**Calculated ionisation energy and band gap of films with (11-20) faces**

For this exercise we take 7 films with (11-20) faces and tabulate their ionisation energy and band gap. Every value was calculated with PBE+D3(BJ), using CP2K. All geometries were taken from earlier relaxations with r2SCAN.

| crystal | crystal structure | film | ionisation energy (eV) | band gap (eV) |
|---|---|---|---|---|
| MgSe(11-20) | wurtzite | 6.3 Å | 6.0 | 2.8 |
| Cd3Hg2Se2S3(11-20) | R3m | 4.3 Å | 5.6 | 1.8 |
| Mg2Hg2SeS3(11-20) | R3m | 8.4 Å | 6.1 | 1.7 |
| Ga2SbAs(11-20) | P3m1 | 4.2 Å | 5.3 | 1.6 |
| AlGa2AsP2(11-20) | P3m1 | 7.9 Å | 5.4 | 1.3 |
| Cd2Hg2Te3Se(11-20) | R3m | 9.3 Å | 5.2 | 1.1 |
| AlGa4As5(11-20) | R3m | 8.0 Å | 4.9 | 1.1 |

The band gap and the ionisation energy broadly rise together: the crystals with a larger band gap are, for the most part, those with a higher ionisation energy. Compare MgSe(11-20) with Mg2Hg2SeS3(11-20): MgSe(11-20) has the larger band gap, 2.8 eV as against 1.7 eV, and yet its ionisation energy (6.0 eV) is lower than that of Mg2Hg2SeS3(11-20) (6.1 eV).